This table contains calculated values of shear modulus, mean nearest-neighbour distance and longitudinal speed of sound for 15 crystals of space group C2/m. All calculations were done in LAMMPS using MEAM.

```json
[
  {"crystal": "Co3Pd", "shear modulus (GPa)": 130.90, "mean nearest-neighbour distance (Å)": 2.524, "longitudinal speed of sound (km/s)": 6.8},
  {"crystal": "CoNi2", "shear modulus (GPa)": 92.46, "mean nearest-neighbour distance (Å)": 2.490, "longitudinal speed of sound (km/s)": 6.1},
  {"crystal": "MnFe6", "shear modulus (GPa)": 82.21, "mean nearest-neighbour distance (Å)": 2.483, "longitudinal speed of sound (km/s)": 5.9},
  {"crystal": "MnFe3Ni8", "shear modulus (GPa)": 80.62, "mean nearest-neighbour distance (Å)": 2.504, "longitudinal speed of sound (km/s)": 5.8},
  {"crystal": "MnFeCo2Ni4", "shear modulus (GPa)": 80.53, "mean nearest-neighbour distance (Å)": 2.512, "longitudinal speed of sound (km/s)": 5.9},
  {"crystal": "Ni4Pd", "shear modulus (GPa)": 76.82, "mean nearest-neighbour distance (Å)": 2.500, "longitudinal speed of sound (km/s)": 5.5},
  {"crystal": "Fe2Co4Ni", "shear modulus (GPa)": 70.67, "mean nearest-neighbour distance (Å)": 2.485, "longitudinal speed of sound (km/s)": 5.9},
  {"crystal": "CoPt", "shear modulus (GPa)": 70.17, "mean nearest-neighbour distance (Å)": 2.623, "longitudinal speed of sound (km/s)": 4.5},
  {"crystal": "Fe5Ni", "shear modulus (GPa)": 69.94, "mean nearest-neighbour distance (Å)": 2.462, "longitudinal speed of sound (km/s)": 5.8},
  {"crystal": "Ni3Cu4", "shear modulus (GPa)": 67.69, "mean nearest-neighbour distance (Å)": 2.513, "longitudinal speed of sound (km/s)": 5.3},
  {"crystal": "MnFeNi2", "shear modulus (GPa)": 65.17, "mean nearest-neighbour distance (Å)": 2.527, "longitudinal speed of sound (km/s)": 5.6},
  {"crystal": "CoCu2", "shear modulus (GPa)": 59.60, "mean nearest-neighbour distance (Å)": 2.516, "longitudinal speed of sound (km/s)": 5.4},
  {"crystal": "NiCu6", "shear modulus (GPa)": 56.63, "mean nearest-neighbour distance (Å)": 2.531, "longitudinal speed of sound (km/s)": 5.0},
  {"crystal": "Cu6Pt", "shear modulus (GPa)": 47.77, "mean nearest-neighbour distance (Å)": 2.550, "longitudinal speed of sound (km/s)": 4.4},
  {"crystal": "Cu2Pd5", "shear modulus (GPa)": 43.97, "mean nearest-neighbour distance (Å)": 2.570, "longitudinal speed of sound (km/s)": 4.5}
]
```

Of all crystals in the table, CoPt has the largest mean nearest-neighbour distance, at 2.623 Å. Fe5Ni has the smallest, at 2.462 Å. A higher longitudinal speed of sound usually goes together with a smaller mean nearest-neighbour distance in this table. One exception is Co3Pd. Its longitudinal speed of sound is higher than that of Fe5Ni (6.8 km/s against 5.8 km/s), but its mean nearest-neighbour distance, 2.524 Å, is larger than that of Fe5Ni, 2.462 Å. The same kind of exception occurs for MnFeNi2 and Ni3Cu4. Although MnFeNi2 has the higher longitudinal speed of sound of the two (5.6 km/s against 5.3 km/s), its mean nearest-neighbour distance is larger: 2.527 Å against 2.513 Å.